**On the minimum direct gaps of crystals of space group P4/mmm**

For 10 crystals of space group P4/mmm, the minimum direct gaps were calculated with HSE03 in VASP, and the results are collected in the following table. Prior to these calculations, the structures had been relaxed with PBE. It should be borne in mind that the mean atomic mass is determined by the chemical formula alone and was not calculated.

| crystal | mean atomic mass (u) | minimum direct gap (eV) |
|---|---|---|
| YScN2 | 40 | 0.8 |
| Li6BiAs | 41 | 1.0 |
| La2ScAlO6 | 45 | 4.1 |
| ScInN2 | 47 | 1.6 |
| KLaSn2O6 | 51 | 3.0 |
| La2ScInO6 | 53 | 3.9 |
| Ba2ScTaO6 | 60 | 2.3 |
| Cs2GePbCl6 | 76 | 1.9 |
| RbKIBr | 83 | 4.8 |
| Cs5ICl4 | 93 | 4.8 |

As a rule, though not without exceptions, the crystals with the larger minimum direct gaps are also those with the higher mean atomic masses. Comparison of La2ScAlO6 with Cs2GePbCl6 shows a departure from this pattern. The minimum direct gap of La2ScAlO6 is larger (4.1 eV compared with 1.9 eV), whereas its mean atomic mass is lower (45 u compared with 76 u).